## Table of defect formation energy, outward shift of the neighbours, maximum shift of a host atom and density of states near the Fermi level for point defects in crystals that contain germanium

This table covers 9 point defects in crystals that contain germanium. For each crystal it gives the defect formation energy, outward shift of the neighbours, maximum shift of a host atom and density of states near the Fermi level. The values come from calculations with r2SCAN, run in the unnamed plane-wave code.

```
crystal     crystal structure                                                                      defect  defect formation energy (eV)  mean outward shift of neighbours (Å)  max. shift of a host atom (Å)  DOS within 0.4 eV of the Fermi level (states/eV per atom)
Si3Ge4C                   R3m                                          Si-on-C antisite, cell of 32 atoms                         −2.81                                  0.26                           0.28                                                      0.092
Si2GeSn                  P3m1                                         Si-on-Ge antisite, cell of 36 atoms                          0.05                                 −0.04                           0.04                                                      0.047
Si4Ge3C                 P-42m  Ge-on-Si antisite, −3% biaxial strain in the (001) plane, cell of 32 atoms                          0.29                                  0.06                           0.06                                                      0.071
TiGe2                    Fddd                                                Ge vacancy, cell of 35 atoms                          1.43                                 −0.05                           0.23                                                      0.439
SiGe2Pb                Pmn2_1                        Ge vacancy (next to 1 Pb and 3 Si), cell of 31 atoms                          1.73                                 −0.45                           2.07                                                      0.254
WMoSi3Ge                 Amm2                                                Ge vacancy, cell of 35 atoms                          2.08                                 −0.06                           0.19                                                      0.287
Pt4Si3Ge                   Pm                           Si-on-Pt antisite (site 4 of 4), cell of 32 atoms                          3.22                                  0.00                           0.22                                                      0.277
Ti10Si3Ge3              P-62m                                  Ti vacancy (5-fold site), cell of 31 atoms                          3.32                                 −0.01                           0.08                                                      0.662
VWSi2Ge2                 Amm2                                          Ge-on-V antisite, cell of 36 atoms                          4.55                                  0.12                           0.15                                                      0.288
```

The density of states near the Fermi level ranges from 0.047 states/eV per atom for the Si-on-Ge antisite in Si2GeSn to 0.662 states/eV per atom for the Ti vacancy in Ti10Si3Ge3. As a rule, a higher density of states near the Fermi level goes with a higher defect formation energy in this table. The Ge vacancy in TiGe2 and the Si-on-Pt antisite in Pt4Si3Ge go against this tendency. The density of states near the Fermi level of the Ge vacancy in TiGe2 is higher, at 0.439 states/eV per atom against 0.277 states/eV per atom. Yet its defect formation energy is lower, at 1.43 eV against 3.22 eV. Every defect is neutral. The pure elements serve as the source and sink of the exchanged atoms.